**Density of states near the Fermi level and work function of films with (100) faces**

Calculations with PBEsol in VASP gave the density of states near the Fermi level and work function of 10 films with (100) faces shown in the table.

<table>
<tr><th>crystal</th><th>crystal structure</th><th>film</th><th>DOS within 0.2 eV of the Fermi level (states/eV per atom)</th><th>work function (eV)</th></tr>
<tr><td>LaFeSi(100)</td><td>P4/nmm</td><td>8.1 Å</td><td>1.28</td><td>3.276</td></tr>
<tr><td>LaMg4ScZn4(100)</td><td>–</td><td>9 Å, Sc at the surface</td><td>0.72</td><td>3.615</td></tr>
<tr><td>Ti2SiGe(100)</td><td>C2/m</td><td>4.3 Å</td><td>0.54</td><td>3.719</td></tr>
<tr><td>TiMoN(100)</td><td>I-4m2</td><td>8.4 Å</td><td>0.73</td><td>3.796</td></tr>
<tr><td>NbMo2(100)</td><td>Fmmm</td><td>4.8 Å</td><td>1.47</td><td>4.001</td></tr>
<tr><td>Ti3AlGaSn(100)</td><td>–</td><td>8 Å, Sn at the surface</td><td>0.99</td><td>4.129</td></tr>
<tr><td>Zr5Al6Ga9(100)</td><td>–</td><td>10 Å, Al at the surface</td><td>0.63</td><td>4.317</td></tr>
<tr><td>TiAl3(100)</td><td>I4/mmm</td><td>7.6 Å</td><td>0.74</td><td>4.402</td></tr>
<tr><td>Co4Pd3(100)</td><td>C2/m</td><td>10.4 Å</td><td>1.09</td><td>4.744</td></tr>
<tr><td>WSiGe(100)</td><td>I4mm</td><td>8.1 Å</td><td>0.55</td><td>4.911</td></tr>
</table>

In this table, density of states near the Fermi level does not follow work function in any clear way.